This table gives gap between filled and empty levels, distance to the site's neighbours and change in volume per atom for 12 arsenic-doped crystals. The values are not measured. They were calculated with HSE06, using the unnamed plane-wave code.

```
crystal      crystal structure                      defect  gap between filled and empty levels (eV)  mean distance to neighbours (Å)  change in volume (%)
Cu2GeTeS2                 Imm2  As-doped, cell of 30 atoms                                      0.00                            2.377                  0.70
Mg3Pb4Se4S3                R3m  As-doped, cell of 42 atoms                                      0.00                            2.851                 -0.49
Cu3PSe4                  I-42m  As-doped, cell of 32 atoms                                      0.89                            2.375                  1.01
GaP                zinc blende  As-doped, cell of 32 atoms                                      0.94                            2.513                  1.40
AlAgO2                P6_3/mmc  As-doped, cell of 32 atoms                                      1.10                            2.075                  3.65
BaAl2Se2S2                Cccm  As-doped, cell of 28 atoms                                      1.22                            2.450                  0.82
Mg2ZnSe2S               Cmc2_1  As-doped, cell of 48 atoms                                      1.32                            2.597                  0.24
Al2O3                     C2/m  As-doped, cell of 60 atoms                                      1.50                            2.368                  2.85
ZrSiO4                I4_1/amd  As-doped, cell of 48 atoms                                      2.11                            2.133                  3.56
InGaZnO4                   R3m  As-doped, cell of 28 atoms                                      2.31                            2.255                  1.13
Ga2O3                     C2/m  As-doped, cell of 30 atoms                                      2.96                            1.953                  2.55
MgSiN2                  Pna2_1  As-doped, cell of 32 atoms                                      4.09                            2.197                  5.26
```

The change in volume per atom is largest for As-doped MgSiN2, at 5.26 %, and smallest for As-doped Mg3Pb4Se4S3, at -0.49 %. As a rule of thumb for this table, the larger the distance to the site's neighbours, the smaller the change in volume per atom. Not every pair of crystals follows it. Compare As-doped MgSiN2 and As-doped Ga2O3. As-doped MgSiN2 has the larger distance to the site's neighbours, 2.197 Å against 1.953 Å. Its change in volume per atom, however, is larger: 5.26 % against 2.55 %. The tendency also fails for As-doped GaP and As-doped Cu2GeTeS2. As-doped GaP has the larger distance to the site's neighbours of the two (2.513 Å and 2.377 Å), yet the change in volume per atom of As-doped GaP, 1.40 %, is larger than the 0.70 % of As-doped Cu2GeTeS2. Split the table in two groups. The 4 crystals that contain sulfur have a mean change in volume per atom of 0.32 %, and all others have a mean of 2.68 %.